**Computed maximum zone-centre phonon frequency without LO shift, minimum direct gap, mean nearest-neighbour distance and minimum optical phonon frequency of selected crystals that contain indium**

For 14 crystals that contain indium, the maximum zone-centre phonon frequency without LO shift, minimum direct gap, mean nearest-neighbour distance and minimum optical phonon frequency given here were calculated with r2SCAN+D3(BJ)-ATM, using the unnamed code.

| crystal | structure | max. phonon at Γ, no LO shift (cm⁻¹) | minimum direct gap (eV) | mean nearest-neighbour distance (Å) | min. optical phonon at Γ (cm⁻¹) |
|---|---|---|---|---|---|
| In4SbP3 | P-43m | 305.4 | 0.38 | 2.5998 | 56.32 |
| Sc4InN5 | I4/m | 566.2 | 1.83 | 2.2028 | 173.21 |
| In3AsP2 | Imm2 | 331.5 | 0.74 | 2.5611 | 59.71 |
| InSe | P6_3/mmc | 227.7 | 0.88 | 2.6449 | 16.15 |
| Al2Ga3InN6 | P-4m2 | 798.3 | 1.92 | 1.9375 | 94.45 |
| InS | P6_3/mmc | 295.2 | 1.28 | 2.5219 | 19.87 |
| ScInO3 | R3c | 642.8 | 3.55 | 2.0730 | 146.55 |
| ScInN2 | P3m1 | 575.7 | 1.82 | 2.1135 | 127.31 |
| InTe | P6_3/mmc | 205.8 | 0.83 | 2.8151 | 14.63 |
| InAs | wurtzite | 215.4 | 0.20 | 2.6326 | 41.12 |
| Ga3InTe2Se2 | P3m1 | 289.2 | 0.60 | 2.5597 | 16.47 |
| Al2InAsP2 | P3m1 | 441.2 | 2.25 | 2.3968 | 58.51 |
| Ga5InP6 | Cm | 390.6 | 1.77 | 2.3619 | 60.29 |
| ScIn5N6 | P31m | 598.5 | 1.01 | 2.1307 | 92.85 |

The minimum direct gap and the mean nearest-neighbour distance tend to move in opposite directions: where the minimum direct gap is larger, the mean nearest-neighbour distance is mostly smaller. InSe and Ga3InTe2Se2 illustrate that the relation is not strict: InSe has the larger minimum direct gap of the two (0.88 eV against 0.60 eV), yet the larger mean nearest-neighbour distance (2.6449 Å against 2.5597 Å). Another case of this kind concerns InTe and In4SbP3. The minimum direct gap of InTe is larger, at 0.83 eV as opposed to 0.38 eV, while its mean nearest-neighbour distance is larger, with 2.8151 Å for InTe and 2.5998 Å for In4SbP3. Of the crystals listed, 4 contain scandium. Their minimum direct gap averages 2.05 eV, while the remaining crystals average 1.08 eV.